The table below collects the density of states near the Fermi level and work function of 6 films that contain titanium, all of which were calculated at the PBEsol level with GPAW 26.7.0 with local orbitals. The structures had been optimised beforehand with PBE, a different method from that of the present calculations.

| crystal | crystal structure | film | DOS within 0.2 eV of the Fermi level (states/eV per atom) | work function (eV) |
|---|---|---|---|---|
| HfTiSi2(100) | – | 7 Å, Ti at the surface | 0.601 | 3.839 |
| Ti2O3(0001) | R-3c | 4.7 Å | 0.645 | 3.496 |
| Hf2TiVSi4(100) | – | 7 Å, V at the surface | 0.655 | 4.067 |
| Hf2TiNbSi4(100) | – | 7 Å, Nb at the surface | 0.664 | 4.016 |
| Ti2AlGa(110) | P4/mmm | 6.0 Å | 1.226 | 4.112 |
| ZrTiGe2(010) | Amm2 | 3.9 Å | 1.228 | 4.032 |

Of the crystals in the table, ZrTiGe2(010) has the highest density of states near the Fermi level, at 1.228 states/eV per atom, while HfTiSi2(100) has the lowest, at 0.601 states/eV per atom. The data suggest that the work function is generally larger in crystals whose density of states near the Fermi level is higher. One departure from the trend concerns Ti2O3(0001) and HfTiSi2(100). Although the density of states near the Fermi level of Ti2O3(0001) is higher, at 0.645 states/eV per atom compared with 0.601 states/eV per atom, its work function is smaller, 3.496 eV against 3.839 eV.